Table of elastic constant C33, Poisson's ratio and elastic constant C12 for crystals of space group R32

For 7 crystals of space group R32, the elastic constant C33, Poisson's ratio and elastic constant C12 were calculated with SevenNet-l3i5, using SevenNet 0.13.0, and the results are collected in the following table.

```
crystal    C33 (GPa)  Poisson's ratio  C12 (GPa)
MgSnO3         241.2            0.287        108
VCr2N3         906.6            0.287        286
VW2N3          664.8            0.336        242
VMo2N3         668.3            0.342        250
Hf3Mo3Sn2      212.1            0.357        112
Al2PbB2O7      133.6            0.360         61
HgPbO3         124.0            0.406        118
```

The Poisson's ratio and the elastic constant C33 tend to move in opposite directions: where the Poisson's ratio is higher, the elastic constant C33 is usually lower. Not every pair follows this pattern. For VMo2N3 the Poisson's ratio is 0.342 and for MgSnO3 it is 0.287, so VMo2N3 has the higher Poisson's ratio, yet the elastic constant C33 of VMo2N3, 668.3 GPa, is higher than the 241.2 GPa of MgSnO3. Along VCr2N3 0.287, VMo2N3 0.342, VW2N3 0.336, where one element descends its group, the Poisson's ratio does not move steadily up or down.